Here we look at 8 films that contain zirconium. For each one, the table gives the work function and density of states near the Fermi level as calculated with optB88-vdW using SIESTA. The structures used here were relaxed beforehand with a different method, PBE.

```
crystal        crystal structure    film  work function (eV)  DOS within 0.2 eV of the Fermi level (states/eV per atom)
ZrTiSi4(010)              P2_1/m   7.3 Å                 4.3                                                       0.45
ZrInCuBi(100)             P4/nmm   4.2 Å                 4.4                                                       0.51
LiZrTa(10-10)           P6_3/mmc   8.2 Å                 3.1                                                       0.89
ZrTe(100)                   Pnma  11.1 Å                 4.6                                                       0.81
Zr3CN2(010)                 Immm   4.6 Å                 2.5                                                       0.42
ZrNbZn2(010)                Amm2   7.9 Å                 3.2                                                       1.15
ZrSiGe(010)                 Fdd2   9.1 Å                 3.5                                                       0.59
ZrP2(010)                   Pnma   3.5 Å                 4.4                                                       0.39
```

A quick scan shows that the density of states near the Fermi level ranges from 0.39 states/eV per atom for ZrP2(010) up to 1.15 states/eV per atom for ZrNbZn2(010). Next, look at work function against density of states near the Fermi level. Here the values do not follow any clear pattern.